The table lists the minimum direct gap and surface energy of 13 films that contain antimony, all calculated with PBEsol in GPAW.

| crystal | crystal structure | film | minimum direct gap (eV) | surface energy (J/m²) |
|---|---|---|---|---|
| GaIn2Sb3(010) | Imm2 | 20.3 Å | 0.22 | 0.48 |
| Al2Ga4Sb3As3(010) | Cm | 18.8 Å | 0.27 | 0.61 |
| OsSbSe(010) | P2_1/c | 6.3 Å | 0.33 | 1.27 |
| SrCaSbI(110) | P4/mmm | 9.9 Å | 0.42 | 0.28 |
| Al4BSb5(100) | Imm2 | 8.4 Å | 0.46 | 0.62 |
| In3Sb2As(100) | I-4m2 | 9.1 Å | 0.61 | 0.46 |
| K3Sb(0001) | P6_3/mmc | 5.3 Å | 0.63 | 0.20 |
| In3SbAs2(100) | I-4m2 | 8.9 Å | 0.67 | 0.48 |
| Al2In3SbP4(010) | Cm | 6.2 Å | 0.73 | 0.73 |
| AlInSbAs(11-20) | R3m | 8.7 Å | 0.99 | 0.57 |
| AlInSbP(11-20) | R3m | 8.4 Å | 1.03 | 0.41 |
| NaSbTe2(11-20) | R-3m | 8.7 Å | 1.08 | 0.31 |
| Al4Sb3As(010) | Cm | 8.6 Å | 1.11 | 0.63 |

At the top of the range in surface energy stands OsSbSe(010) with 1.27 J/m². At the bottom stands K3Sb(0001) with 0.20 J/m². In this set, the minimum direct gap does not follow the surface energy in any recognizable way. The surface energy hardly separates Al4BSb5(100) from Al4Sb3As(010), at 0.62 J/m² and 0.63 J/m², while the minimum direct gap does, at 0.46 eV and 1.11 eV.